For 6 crystals that contain sulfur I ran GFN1-xTB calculations in tblite. The table gives the resulting elastic constant C13, bulk modulus and density.

```
crystal           C13 (GPa)  bulk modulus (GPa)  density (g/cm³)
NbWMo2S8 (P3m1)        13.0               56.16              5.9
NbWMo2S8 (P-6m2)       13.1               56.22              5.8
NbW3S8 (P-6m2)         14.6               60.28              7.4
W2SeS3 (P3m1)          13.9               61.64              8.6
WS2 (P6_3/mmc)         15.2               63.27              8.0
W2Mo2TeS7 (P3m1)       16.4               64.53              7.3
```

Where the bulk modulus is higher, the elastic constant C13 is mostly higher as well. Compare W2SeS3 and NbW3S8. The bulk modulus of W2SeS3 is higher (61.64 GPa against 60.28 GPa), but its elastic constant C13, 13.9 GPa, is lower than that of NbW3S8, 14.6 GPa.